# Crystals that contain silicon compared by Poisson's ratio, band gap and density

For 9 crystals that contain silicon, the Poisson's ratio, band gap and density below were computed with LDA using VASP.

\begin{tabular}{lrrr}
\hline
crystal & Poisson's ratio & band gap (eV) & density (g/cm³) \\
\hline
WSi2 (I4/mmm) & 0.17 & 0.0 & 10.032 \\
RuSi (CsCl type) & 0.32 & 0.0 & 8.802 \\
NiRuSi2 (P2\_1) & 0.31 & 0.0 & 7.606 \\
HfSiC2 (P3m1) & 0.34 & 1.1 & 7.518 \\
NiIrSi4 (P4/mmm) & 0.37 & 0.0 & 7.193 \\
SiGe9 (I-4m2) & 0.21 & 0.3 & 5.160 \\
SiSn (Pmma) & 0.27 & 0.0 & 4.661 \\
SiPbS4 (P-4m2) & 0.31 & 0.4 & 4.493 \\
Mg6SiTe2C (Fm-3m) & 0.25 & 0.7 & 3.581 \\
\hline
\end{tabular}

The highest Poisson's ratio belongs to NiIrSi4 (0.37), the lowest to WSi2 (0.17). In this table, density and Poisson's ratio show no clear relation.